### Elastic constant C13, elastic constant C33 and minimum optical phonon frequency of crystals that contain copper

For 15 crystals that contain copper we compute the elastic constant C13, elastic constant C33 and minimum optical phonon frequency with MACE-MPA-0+D3(BJ), using MACE 0.3.16, and collect the results in the table below.

| crystal | structure | C13 (GPa) | C33 (GPa) | min. optical phonon at Γ (cm⁻¹) |
|---|---|---|---|---|
| CuBiAsCl | R3m | 7 | 28.8 | 17.91 |
| CuAsPCl | P3m1 | 19 | 46.1 | 32.63 |
| Li7Cu2N3 | R-3m | 20 | 338.4 | -201.08 |
| Cu2ICl | P4mm | 21 | 32.9 | 35.25 |
| CuSbPBr | P3m1 | 31 | 105.9 | 44.45 |
| CuSiSbS | R3m | 33 | 133.7 | 63.42 |
| CuSbPCl | P3m1 | 33 | 106.7 | 44.94 |
| KTiCuN2 | P-4m2 | 38 | 137.8 | 91.37 |
| NbCuS3 | R3c | 57 | 111.6 | 19.49 |
| GaTlCu2S4 | I-4 | 64 | 92.0 | 65.67 |
| Cu2Bi2SeSO2 | P4mm | 68 | 109.3 | 54.29 |
| CuSiPS | R3m | 74 | 167.5 | 99.29 |
| GaInCu2O4 | P-3m1 | 94 | 360.4 | 42.01 |
| AlGaCu2O4 | P-3m1 | 96 | 485.4 | 60.37 |
| Ti2AlCuO6 | R3 | 119 | 286.8 | 84.35 |

Among these crystals, CuSiPS has the highest minimum optical phonon frequency, 99.29 cm⁻¹, and Li7Cu2N3 the lowest, -201.08 cm⁻¹. As a rule, though not without exception, the crystals with the higher elastic constant C13 also show the higher minimum optical phonon frequency. Compare GaInCu2O4 with CuSiSbS. The elastic constant C13 of GaInCu2O4 is higher (94 GPa against 33 GPa), while its minimum optical phonon frequency is lower (42.01 cm⁻¹ against 63.42 cm⁻¹). Negative entries in the phonon table stand for imaginary frequencies. Wherever one appears, the structure is unstable in the form given.